Crystals that contain germanium and their minimum direct gap and volume per atom

The numbers below are calculated, not measured. They give minimum direct gap and volume per atom for 8 crystals that contain germanium, from PBE runs in SIESTA.

| crystal | structure | minimum direct gap (eV) | volume per atom (Å³) |
|---|---|---|---|
| GeSnTe2 | R-3m | 0.4 | 30.497 |
| Si3Ge | P-4m2 | 0.7 | 21.575 |
| Sc2GeSe4 | I-4m2 | 0.8 | 24.232 |
| Si2Ge | Imma | 1.0 | 21.864 |
| Ge2SiN4 | R3m | 1.7 | 9.833 |
| Li2Ge2O5 | Ccc2 | 3.1 | 13.226 |
| ZrHf2GeO8 | P2 | 3.4 | 13.666 |
| HfSiGeO6 | P2 | 4.3 | 18.452 |

The minimum direct gap ranges from 0.4 eV for GeSnTe2 to 4.3 eV for HfSiGeO6. If you sort by volume per atom, the minimum direct gap mostly drops as you go. A larger volume per atom tends to mean a smaller minimum direct gap. Ge2SiN4 and HfSiGeO6 are a counterexample. With 18.452 Å³ against 9.833 Å³, HfSiGeO6 has the larger volume per atom. But its minimum direct gap is larger: 4.3 eV, against 1.7 eV for Ge2SiN4. The 3 crystals that contain oxygen have a mean minimum direct gap of 3.6 eV. The others average 0.9 eV.